Mean nearest-neighbour distance and density of crystals that contain tin

Calculations with HSE12s in the unnamed plane-wave code gave mean nearest-neighbour distance and density for 10 crystals that contain tin, as tabulated below. The mean atomic mass is not a calculated result. It follows from the formula.

```
crystal,mean nearest-neighbour distance (Å),density (g/cm³),mean atomic mass (u)
Ti3SnO8 (Immm),1.9455,5.11,32.53
SnO2 (rutile),2.0450,7.07,50.24
Cu2ZnSnS4 (I-4),2.3536,4.49,54.93
Cu4PdSn (C2),2.6738,9.36,79.89
CaCuAuSn2 (P2/m),2.7653,7.70,107.60
CaAu2Sn2 (C2/m),2.8396,9.07,134.29
Ag4Au4Sn (Imm2),2.9138,13.53,148.67
Au7Sn (Fm-3m),2.9539,17.06,187.19
Ag5Sn (R32),2.9582,9.73,109.68
BaSn2 (CdI2 type),3.1314,5.80,124.92
```

Density generally follows mean atomic mass: crystals whose mean atomic mass is higher mostly have a higher density. The tendency does not hold for BaSn2 and Cu4PdSn. With mean atomic mass values of 124.92 u and 79.89 u, the density of BaSn2 is lower: 5.80 g/cm³ against 9.36 g/cm³. Although the atoms of BaSn2 are heavier than those of Cu4PdSn, BaSn2 is the less dense crystal. Its atoms take up more room, 35.8 Å³ against 14.2 Å³ per atom, and this outweighs the higher mass. At the top of the density range is Au7Sn with 17.06 g/cm³. At the bottom is Cu2ZnSnS4 with 4.49 g/cm³. The 4 entries that contain gold have an average density of 11.84 g/cm³, compared with 6.93 g/cm³ for all other entries.